## Volume per atom and band gap computed for a set of crystals that contain sulfur

The volume per atom and band gap of 10 crystals that contain sulfur were computed at the r2SCAN+D3(BJ) level with GPAW. The table below collects the results.

```
crystal             volume per atom (Å³)  band gap (eV)
Ga6In2Se5S3 (P3m1)                24.529          1.146
TaNb2ReS8 (P2/m)                  19.068          0.000
ZrMoS4 (P-6m2)                    19.985          0.000
Zr2CS2 (I4/mmm)                   20.563          0.000
ZrHfS4 (P-3m1)                    22.463          1.182
Sb2S3 (R-3m)                      24.111          0.526
AsS (zinc blende)                 25.393          0.000
GeS2 (CdI2 type)                  19.568          0.939
Nb2TeSe2S (P3m1)                  22.563          0.000
TiS3 (P2_1/m)                     18.352          0.517
```

No clear relation between band gap and volume per atom was seen in this table. The band gap of Sb2S3 (0.526 eV) was close to that of TiS3 (0.517 eV). Their volume per atom, however, was clearly different, at 24.111 Å³ and 18.352 Å³.